# Table of work function and net spin moment per atom for films that contain silver

Each of the 8 films that contain silver in the table was calculated with PBEsol in VASP, and the columns give the work function and net spin moment per atom that came out. The crystal structures were relaxed beforehand with PBE, a different method from the one used for these values.

```
crystal,crystal structure,film,work function (eV),net moment per atom (μB)
Ti3TlAg2Ge3(10-10),–,"12 Å, Tl at the surface",3.6,0.00
Ti3ZnAg2Ge3(10-10),–,"12 Å, Zn at the surface",4.1,0.08
Li2TiAg3(110),–,"13 Å, Ti at the surface",4.1,0.10
TiAgGe(10-10),–,"12 Å, Ag at the surface",3.9,0.12
Ti3Ag2PdGe3(10-10),–,"12 Å, Pd at the surface",3.8,0.13
Ti4Ag(10-10),–,"13 Å, Ag at the surface",4.4,0.20
Ag2Ru(111),antifluorite,14.4 Å,5.0,0.66
CoAg(11-20),R-3m,9.5 Å,4.3,0.89
```

There is a tendency in the table: a larger work function mostly comes with a larger net spin moment per atom. An example that breaks the trend is Ti3ZnAg2Ge3(10-10), which has a larger work function than Ti3Ag2PdGe3(10-10) (4.1 eV and 3.8 eV) but a net spin moment per atom that is smaller (0.08 μB and 0.13 μB). Sorted from the largest work function to the smallest work function, the list starts with Ag2Ru(111) at 5.0 eV and ends with Ti3TlAg2Ge3(10-10) at 3.6 eV. If we split the table into the 4 crystals that contain germanium and the rest, the mean work function comes out at 3.8 eV and 4.5 eV respectively.